## Computed work function, surface energy, density of states near the Fermi level and mean nearest-neighbour distance for films that contain aluminium

This table collects the work function, surface energy, density of states near the Fermi level and mean nearest-neighbour distance of 12 films that contain aluminium. Each value was calculated in GPAW with PBE.

| crystal | crystal structure | film | work function (eV) | surface energy (J/m²) | DOS within 0.2 eV of the Fermi level (states/eV per atom) | mean nearest-neighbour distance (Å) |
|---|---|---|---|---|---|---|
| Ti2AlGa(110) | Pmmm | 9.3 Å | 4.28 | 1.6 | 1.134 | 2.7783 |
| TiAl(11-20) | WC type | 8.6 Å | 3.37 | 1.5 | 0.927 | 2.7420 |
| AlGaCo2(110) | P4/mmm | 8.1 Å | 4.85 | 1.8 | 0.773 | 2.4501 |
| TiAl2(100) | Cmmm | 5.9 Å | 4.18 | 1.7 | 0.702 | 2.7639 |
| Al4CuRu(11-20) | R-3m | 6.2 Å | 4.33 | 1.3 | 0.652 | 2.4839 |
| Mn2Al5(100) | P4/mbm | 8.8 Å | 4.11 | 1.6 | 0.548 | 2.5895 |
| AlCo(110) | CsCl type | 12.1 Å | 4.87 | 2.1 | 0.537 | 2.4449 |
| AlGa(100) | Aem2 | 4.6 Å | 4.36 | 0.7 | 0.493 | 2.5386 |
| Al2In(10-10) | CdI2 type | 15.9 Å | 3.86 | 0.2 | 0.447 | 2.8597 |
| Al2Ga(001) | I4/mmm | 17.6 Å | 4.21 | 0.9 | 0.403 | 2.8675 |
| Al2Cu(110) | antifluorite | 12.3 Å | 4.45 | 1.2 | 0.398 | 2.5080 |
| AlCu(100) | C2/m | 12.9 Å | 4.43 | 0.8 | 0.295 | 2.5854 |

The work function ranges from 3.37 eV for TiAl(11-20) to 4.87 eV for AlCo(110). The table shows a tendency for the work function to be smaller in crystals whose mean nearest-neighbour distance is larger. One counterexample is Al2Ga(001), whose mean nearest-neighbour distance of 2.8675 Å is larger than that of TiAl(11-20) (2.7420 Å). Its work function of 4.21 eV is nevertheless larger than the 3.37 eV found for TiAl(11-20).